### Computed surface energy, work function and density of states near the Fermi level for a set of films with (110) faces that contain germanium

Listed below are 9 films with (110) faces that contain germanium with their surface energy, work function and density of states near the Fermi level, as obtained from r2SCAN calculations in VASP.

```
crystal          crystal structure    film  surface energy (J/m²)  work function (eV)  DOS within 0.2 eV of the Fermi level (states/eV per atom)
Li2CdGe(110)               Heusler   9.0 Å                   0.49                3.52                                                        0.2
TiSiGe(110)                   F222   4.2 Å                   1.70                3.87                                                        0.4
HfTiSi2Ge2(110)               F222   4.3 Å                   1.28                4.12                                                        0.5
LiPd2Ge(110)               Heusler  10.6 Å                   0.90                4.17                                                        0.4
VWSi2Ge2(110)               P4/mmm   9.1 Å                   2.07                4.22                                                        0.8
YPt2Ge2(110)                P4/nmm   8.4 Å                   1.09                4.27                                                        0.3
ZnRu2Ge(110)                P4/mmm   8.4 Å                   1.77                4.70                                                        1.2
NbWGe4(110)                   C2/m  12.4 Å                   1.66                4.90                                                        0.4
VWGe4(110)                    C2/m   9.1 Å                   1.63                4.92                                                        0.5
```

In general, a higher surface energy goes with a higher density of states near the Fermi level in this table, although the relation does not hold for every pair. Against this tendency, the density of states near the Fermi level of TiSiGe(110) (0.4 states/eV per atom) is lower than that of HfTiSi2Ge2(110) (0.5 states/eV per atom), even though the surface energy of TiSiGe(110) (1.70 J/m²) is higher than that of HfTiSi2Ge2(110) (1.28 J/m²). The density of states near the Fermi level ranges from 0.2 states/eV per atom for Li2CdGe(110) to 1.2 states/eV per atom for ZnRu2Ge(110).